# Computed work function and density of states near the Fermi level for a set of films that contain nitrogen

In this example, 14 films that contain nitrogen are compared. Their work function and density of states near the Fermi level were calculated with RPBE, using SIESTA. A different method, PBE, had been used to relax the crystal structures before these calculations were made.

```
crystal          crystal structure    film  work function (eV)  DOS within 0.2 eV of the Fermi level (states/eV per atom)
Ti2Mo2CN(100)                I-4m2   6.4 Å               3.356                                                       0.83
TaNb5N6(10-10)               P-62m   8.9 Å               3.480                                                       0.56
HfTi2N3(001)                  Immm   4.6 Å               3.003                                                       0.53
TiN(001)                 rock salt   8.5 Å               2.464                                                       0.53
TiNb3N4(11-20)               P-6m2   7.4 Å               3.461                                                       0.51
Ta6CN5(010)                   Amm2   9.1 Å               4.302                                                       0.46
Ca2WN2(010)                   C2/m   5.2 Å               1.670                                                       0.45
HfN(001)                 rock salt   9.1 Å               1.597                                                       0.42
Zr2CN(010)                    C2/m   4.9 Å               2.548                                                       0.39
Nb2CN(100)                    C2/m  13.4 Å               3.119                                                       0.37
Hf3TiNb2N6(100)               C2/m  13.4 Å               2.099                                                       0.35
Ta3CN2(010)                   Amm2  18.4 Å               4.057                                                       0.35
Hf2CrN3(10-10)               P-3m1   5.5 Å               2.966                                                       0.33
Ta2NbN3(10-10)               P-62m  17.7 Å               3.919                                                       0.30
```

The work function does not follow the density of states near the Fermi level in any clear way for the crystals listed here. The 5 crystals that contain titanium have a mean density of states near the Fermi level of 0.55 states/eV per atom. For the others, a mean of 0.40 states/eV per atom is found.